Table of birefringence and band gap for crystals that contain oxygen

For 8 crystals that contain oxygen, we calculated the birefringence and band gap with r2SCAN in the unnamed code, and the results are listed in the table.

| crystal | structure | birefringence, extraordinary less ordinary index | band gap (eV) |
|---|---|---|---|
| YIn3O6 | R3 | -0.06 | 2.6 |
| AlIn3O6 | R3 | -0.05 | 2.4 |
| Zn2AlInO5 | P6_3/mmc | -0.03 | 2.1 |
| HfSiO4 | F-43m | 0.00 | 5.3 |
| Hf3TiO8 | P-43m | 0.00 | 3.9 |
| Ba2ZrTiO6 | Fm-3m | 0.00 | 2.8 |
| SrAl2Ge2O8 | P-3 | 0.00 | 4.6 |
| TiO2 | P6_222 | 0.03 | 3.9 |

The band gap runs from 2.1 eV for Zn2AlInO5 up to 5.3 eV for HfSiO4. A larger band gap usually goes with a higher birefringence in this table. This is a tendency, and it has exceptions. A counterexample is HfSiO4, which has a larger band gap than TiO2 (5.3 eV against 3.9 eV) and still a birefringence that is lower (0.00 against 0.03). The 3 crystals that contain indium have a mean band gap of 2.4 eV. For the others the mean is 4.1 eV.

Calculations of this kind do not show whether all of these crystals can be made. Some of them exist only on paper.